Calculated distance to the site's neighbours and change in volume per atom for 8 point defects in crystals that contain silicon follow. Method: MACE-MPA-0+D3(BJ), program: MACE 0.3.16.

```
crystal,crystal structure,defect,mean distance to neighbours (Å),change in volume (%)
Si4SnC5,R3m,20% B,2.21,2.2
Li2Si2O5,Ccc2,"V-doped, cell of 36 atoms",1.82,2.5
Co2SiGe,P2_1,25% Sb,2.68,4.9
Si5GeN8,Pm,"O-doped, cell of 28 atoms",1.85,0.5
Mg2SiSnN4,I-4,25% S,2.28,16.2
SiC,R3m,14.3% Se,2.27,12.0
HfSiC2,R3m,"La-doped, cell of 28 atoms",2.39,3.7
Mg2TiSiO6,R3,"Ga-doped, cell of 40 atoms",1.98,2.5
```

Co2SiGe with 25% Sb has the largest distance to the site's neighbours, 2.68 Å. V-doped Li2Si2O5 has the smallest, 1.82 Å. A larger change in volume per atom generally goes with a larger distance to the site's neighbours, though not in every case. An exception: Mg2SiSnN4 with 25% S has a larger change in volume per atom than Co2SiGe with 25% Sb (16.2 %, 4.9 %), while its distance to the site's neighbours of 2.28 Å is smaller than the 2.68 Å of Co2SiGe with 25% Sb.